Crystals of three elements: calculated band gaps

Calculated values of band gaps are reported here for 10 crystals of three elements. They were obtained with GPAW 26.7.0 at the LDA level. The structures employed here were taken from earlier relaxations performed with PBEsol. The mean atomic mass listed in the table is not a calculated quantity but follows directly from the chemical formula.

```
crystal,mean atomic mass (u),band gap (eV)
Al6Cu3Pt (Pm),54.8,0.0
MgZn4Se5 (R3m),68.1,1.2
Sc2AlN3 (P-3m1),26.5,0.3
LiNbO3 (R3c),29.6,3.4
ScAlO3 (R32),24.0,4.3
AgBiSe2 (R-3m),118.7,0.0
AlW2Mo3 (Pm),113.8,0.0
CsTaCl3 (P6_3/mmc),84.0,0.0
MgAl2O4 (R3m),20.3,4.5
WSi2O6 (C222),37.3,0.2
```

In most cases, a crystal whose band gap is larger has a mean atomic mass that is lower. A comparison of MgZn4Se5 and WSi2O6 runs against this tendency. MgZn4Se5 has the larger band gap of the two (1.2 eV against 0.2 eV), while its mean atomic mass (68.1 u) is higher than that of WSi2O6 (37.3 u). Averaged over the 4 crystals that contain oxygen, the band gap is 3.1 eV. For the other crystals the average is 0.2 eV.